Computed distance to the site's neighbours and change in volume per atom for point defects in crystals that contain nitrogen

We calculated the distance to the site's neighbours and change in volume per atom of 7 point defects in crystals that contain nitrogen with SevenNet-l3i5, using SevenNet 0.13.0, and list them in the following table.

```
crystal    crystal structure                                                                defect  mean distance to neighbours (Å)  change in volume (%)
SiGe5N8                   Pm                                            Sb-doped, cell of 28 atoms                           2.0181                   2.7
ZrN                rock salt                                             B-doped, cell of 54 atoms                           2.3327                   0.7
TiTa3W2N6               P3m1                                                               5.56% P                           2.3441                   2.1
Sc8ZrN6                  R-3                                                               5.56% O                           2.2778                  -0.2
MgSiN2                  R-3m                                            Au-doped, cell of 28 atoms                           2.2970                   3.8
Y2ScAlN4                 R3m                                             C-doped, cell of 32 atoms                           2.3102                   0.9
InN                 wurtzite  Si-doped, −1.5% biaxial strain in the (0001) plane, cell of 36 atoms                           2.4244                   2.2
```

Si-doped InN has the largest distance to the site's neighbours (2.4244 Å) and Sb-doped SiGe5N8 the smallest distance to the site's neighbours (2.0181 Å). The values of change in volume per atom scatter without a clear dependence on distance to the site's neighbours. Au-doped MgSiN2 and C-doped Y2ScAlN4 nearly match in distance to the site's neighbours (2.2970 Å, 2.3102 Å) but not in change in volume per atom (3.8 %, 0.9 %).